Computed minimum direct gaps of crystals that contain bromine

Calculated here with G0W0@PBE in VASP: minimum direct gaps of 9 crystals that contain bromine, one row per crystal. The geometries used here come from an earlier relaxation with LDA. The mean atomic mass follows from the formula alone and is not an output of the runs.

```
crystal,mean atomic mass (u),minimum direct gap (eV)
NaYAsBr (R3m),66.7,3.052
NaBrF (I4/mmm),40.6,3.780
TiBr2O (P4/mmm),55.9,2.201
K2PtBr6 (Fm-3m),83.6,2.591
NaBr2F (P4/mmm),50.4,2.832
RbBr (CsCl type),82.7,7.051
CsBr2F (P4/mmm),77.9,4.298
CsPbIBr2 (P4/mmm),125.4,1.952
Cs4BrCl3 (Pmmm),89.7,7.204
```

The largest minimum direct gap in the table belongs to Cs4BrCl3 (7.204 eV), the smallest minimum direct gap to CsPbIBr2 (1.952 eV). No clear relation between mean atomic mass and minimum direct gap shows up in this table. A pair worth recording: K2PtBr6 and RbBr, nearly matched in mean atomic mass (83.6 u, 82.7 u) but clearly apart in minimum direct gap (2.591 eV, 7.051 eV).